Crystals of space group Imm2 compared by effective hole mass, volume per atom and effective electron mass

The table lists the effective hole mass, volume per atom and effective electron mass of 14 crystals of space group Imm2, all calculated with r2SCAN in VASP.

| crystal | hole mass (mₑ) | volume per atom (Å³) | electron mass (mₑ) |
|---|---|---|---|
| AlIn2As2P | 0.18 | 25.482 | 0.08 |
| Mg2Zn3O5 | 1.24 | 11.835 | 0.28 |
| B5SbAs2P2 | 0.24 | 13.664 | 0.33 |
| ZnCd2SeS2 | 0.35 | 24.427 | 0.14 |
| Zn7SeS6 | 0.46 | 19.974 | 0.18 |
| AlGa4Sb3As2 | 0.09 | 26.377 | 0.04 |
| B3SbAsP | 0.23 | 14.357 | 0.33 |
| HfSi2SnO8 | 1.60 | 10.051 | 0.36 |
| Cd5SeS4 | 0.36 | 26.107 | 0.14 |
| Al2In6Sb2As5P | 0.09 | 28.280 | 0.04 |
| MgZn2Se3 | 0.37 | 23.860 | 0.16 |
| MgCd2SeS2 | 0.50 | 25.577 | 0.19 |
| HfSi2PbO8 | 1.75 | 10.470 | 0.31 |
| Zn3Te2Se | 0.25 | 26.501 | 0.12 |

Al2In6Sb2As5P has the largest volume per atom in the table, 28.280 Å³, and HfSi2SnO8 has the smallest volume per atom, 10.051 Å³. On the whole, the crystals with the larger volume per atom have the smaller effective electron mass. Compare B3SbAsP and Mg2Zn3O5. The volume per atom of B3SbAsP is larger, 14.357 Å³ against 11.835 Å³, but its effective electron mass is larger: 0.33 mₑ against 0.28 mₑ. The 3 crystals that contain oxygen have a mean volume per atom of 10.785 Å³, while the others average 23.146 Å³.

These calculations do not show which of the crystals can actually be made, and some are known only on paper.